## Calculated defect formation energy and maximum shift of a host atom for point defects in crystals that contain tellurium

Below are defect formation energy and maximum shift of a host atom for 12 point defects in crystals that contain tellurium. All values come from PET-OMat-S calculations run in UPET.

```
crystal	crystal structure	defect	defect formation energy (eV)	max. shift of a host atom (Å)
Zn2TeS	P3m1	Te-on-Zn antisite (site 6 of 6), cell of 36 atoms	2.9	0.31
Ti5Te4	I4/m	Ti interstitial, cell of 28 atoms	2.8	0.26
AlAgTe2	R-3m	Te-on-Ag antisite, cell of 28 atoms	0.7	0.09
MgZn2CdTe4	P-4m2	Cd-on-Te antisite (next to 2 Cd and 2 Zn), cell of 32 atoms	2.8	0.11
NiTe2	CdI2 type	Te-on-Ni antisite, cell of 27 atoms	2.5	0.30
NiTe	NiAs type	Ni vacancy, cell of 31 atoms	0.0	0.06
TaTeS	F-43m	Te vacancy, cell of 23 atoms	1.3	0.22
Sn2TeSe	R-3m	Se vacancy, cell of 27 atoms	1.9	0.16
AlCd2AgTe4	Pmm2	Te-on-Cd antisite, cell of 32 atoms	1.8	0.41
Mg2Zn3TeSe4	R3m	Te-on-Se antisite (site 4 of 4), cell of 40 atoms	0.9	0.15
LuTe2	P4/nmm	Lu interstitial, cell of 25 atoms	4.9	0.70
Zr3Te2S	R32	Zr interstitial, cell of 25 atoms	3.5	1.33
```

At 1.33 Å, the maximum shift of a host atom of the Zr interstitial in Zr3Te2S is the largest in the table. At 0.06 Å, that of the Ni vacancy in NiTe is the smallest. Crystals with higher defect formation energies mostly have larger maximum shifts of a host atom as well. Compare the Cd-on-Te antisite in MgZn2CdTe4 and the Te-on-Cd antisite in AlCd2AgTe4. With 2.8 eV, the defect formation energy of the Cd-on-Te antisite in MgZn2CdTe4 is higher than the 1.8 eV of the Te-on-Cd antisite in AlCd2AgTe4, yet its maximum shift of a host atom, 0.11 Å, is smaller than 0.41 Å. A mean maximum shift of a host atom of 0.62 Å holds for the 3 crystals that contain sulfur. The rest average 0.25 Å. All defects are treated as neutral. Their energies refer to exchange of atoms with the pure elements.